Below are the density of states near the Fermi level and Fermi velocity of 7 crystals of space group P4/nmm. The values are results of WC calculations carried out with FLEUR. All structures used here had previously been relaxed with PBEsol. Values of the mean atomic mass follow from the composition and were not obtained from the calculations.

| crystal | DOS within 0.2 eV of the Fermi level (states/eV per atom) | mean Fermi velocity (×10⁵ m/s) | mean atomic mass (u) |
|---|---|---|---|
| TiAg | 0.463 | 3.96 | 77.9 |
| FeCo | 0.824 | 3.64 | 57.4 |
| ZrAg | 0.555 | 5.04 | 99.5 |
| CoCu | 0.887 | 3.37 | 61.2 |
| FeNi | 0.956 | 2.98 | 57.3 |
| TiCu | 0.604 | 3.91 | 55.7 |
| AlAg | 0.385 | 8.87 | 67.4 |

Crystals with a higher Fermi velocity mostly have a lower density of states near the Fermi level. One exception is ZrAg. Its Fermi velocity is higher than that of TiAg (5.04 ×10⁵ m/s against 3.96 ×10⁵ m/s), but its density of states near the Fermi level, 0.555 states/eV per atom, is higher than that of TiAg, 0.463 states/eV per atom. Of the crystals in the table, 3 contain silver. Their mean density of states near the Fermi level is 0.468 states/eV per atom, while that of the others is 0.818 states/eV per atom. FeNi has the highest density of states near the Fermi level (0.956 states/eV per atom) and AlAg the lowest (0.385 states/eV per atom).